**Density and mean nearest-neighbour distance of crystals that contain silicon**

I ran revPBE calculations in the unnamed plane-wave code for 12 crystals that contain silicon. The table gives their density and mean nearest-neighbour distance. Mean atomic mass needs no calculation here. The formula alone gives it.

<table>
<tr><th>crystal</th><th>structure</th><th>density (g/cm³)</th><th>mean atomic mass (u)</th><th>mean nearest-neighbour distance (Å)</th></tr>
<tr><td>SiO2</td><td>C222_1</td><td>2.058</td><td>20.0</td><td>1.63</td></tr>
<tr><td>SiGe5N8</td><td>Pm</td><td>4.764</td><td>35.9</td><td>1.83</td></tr>
<tr><td>NiSi2</td><td>fluorite</td><td>4.666</td><td>38.3</td><td>2.37</td></tr>
<tr><td>SiGe4SnN8</td><td>R3m</td><td>6.122</td><td>39.2</td><td>1.93</td></tr>
<tr><td>Nb2CrSi6</td><td>C222</td><td>5.340</td><td>45.1</td><td>2.53</td></tr>
<tr><td>Si3Sn</td><td>P-4m2</td><td>3.473</td><td>50.7</td><td>2.47</td></tr>
<tr><td>Ti3Co3SiGe2</td><td>P-62m</td><td>6.650</td><td>54.9</td><td>2.46</td></tr>
<tr><td>HfNb2Si6</td><td>C222</td><td>6.402</td><td>59.2</td><td>2.62</td></tr>
<tr><td>Si2Ge3Sn</td><td>Imm2</td><td>4.399</td><td>65.5</td><td>2.47</td></tr>
<tr><td>Si2Ge3Sn</td><td>Cc</td><td>4.403</td><td>65.5</td><td>2.47</td></tr>
<tr><td>Lu2Fe3Si5</td><td>Ibam</td><td>7.486</td><td>65.8</td><td>2.42</td></tr>
<tr><td>SiSn</td><td>wurtzite</td><td>4.287</td><td>73.4</td><td>2.64</td></tr>
</table>

Crystals with a larger mean nearest-neighbour distance mostly have a higher mean atomic mass as well. It is a tendency, not a strict rule. Nb2CrSi6 and Lu2Fe3Si5 go against this. Nb2CrSi6 has the larger mean nearest-neighbour distance, 2.53 Å against 2.42 Å. Yet its mean atomic mass is lower, 45.1 u against 65.8 u.